# Log entry: density, formation energy and lattice parameter a of crystals of space group Pm-3n

This entry collects density, formation energy and lattice parameter a of 7 crystals of space group Pm-3n. We calculated everything with AM05, using VASP. The column for mean atomic mass is just taken from the formula, no calculation involved.

| crystal | mean atomic mass (u) | density (g/cm³) | formation energy (eV/atom) | a (Å) |
|---|---|---|---|---|
| V3Sn | 67.88 | 7.65 | −0.12 | 4.9022 |
| TiMo3 | 83.93 | 9.03 | 0.01 | 4.9804 |
| TaMo3 | 117.20 | 12.10 | 0.08 | 5.0480 |
| NbMo3 | 95.19 | 9.80 | 0.14 | 5.0525 |
| Nb3Sb | 100.12 | 9.31 | −0.36 | 5.2269 |
| Nb3Sn | 99.36 | 9.01 | −0.23 | 5.2708 |
| Nb3Bi | 121.92 | 10.89 | −0.04 | 5.2989 |

On the whole, crystals with a higher mean atomic mass also have a larger lattice parameter a, though not every pair follows this. Not every pair follows it. For TaMo3 the mean atomic mass is 117.20 u and for Nb3Sn it is 99.36 u, but the lattice parameter a of TaMo3 (5.0480 Å) is smaller than that of Nb3Sn (5.2708 Å). Mean lattice parameter a: 5.2123 Å for the 4 crystals that contain niobium, 4.9769 Å for all others. The lattice parameter a of Nb3Bi is largest in the table at 5.2989 Å, while that of V3Sn is smallest at 4.9022 Å.